**Computed ionisation energy, band gap, surface energy and mean nearest-neighbour distance of films that contain sodium**

This memo covers 6 films that contain sodium. For each, ionisation energy, band gap, surface energy and mean nearest-neighbour distance were calculated with LDA, using CP2K 2026.2.

\begin{tabular}{lrrrrrr}
\hline
crystal & crystal structure & film & ionisation energy (eV) & band gap (eV) & surface energy (J/m²) & mean nearest-neighbour distance (Å) \\
\hline
Na2Se(110) & antifluorite & 14.5 Å & 4.81 & 1.87 & 0.456 & 2.8489 \\
NaBiS2(11-20) & R-3m & 4.0 Å & 4.93 & 2.08 & 0.443 & 2.5544 \\
NaNO2(010) & Imm2 & 10.8 Å & 6.44 & 1.93 & 0.534 & 1.5254 \\
NaMgSb(001) & P4/nmm & 7.6 Å & 3.41 & 1.21 & 0.304 & 3.0424 \\
NaSbO2(001) & C2/c & 8.7 Å & 4.80 & 1.61 & 0.593 & 2.0535 \\
Na3Bi(10-10) & P6\_3/mmc & 4.7 Å & 2.88 & 0.23 & 0.519 & 2.8533 \\
\hline
\end{tabular}

NaBiS2(11-20) has the largest band gap in the table, at 2.08 eV. Na3Bi(10-10) has the smallest, at 0.23 eV. The trend is positive. Crystals whose band gap is larger usually show a higher ionisation energy. NaBiS2(11-20) and NaNO2(010) go against this. NaBiS2(11-20) has the larger band gap (2.08 eV against 1.93 eV), yet its ionisation energy is lower: 4.93 eV against 6.44 eV.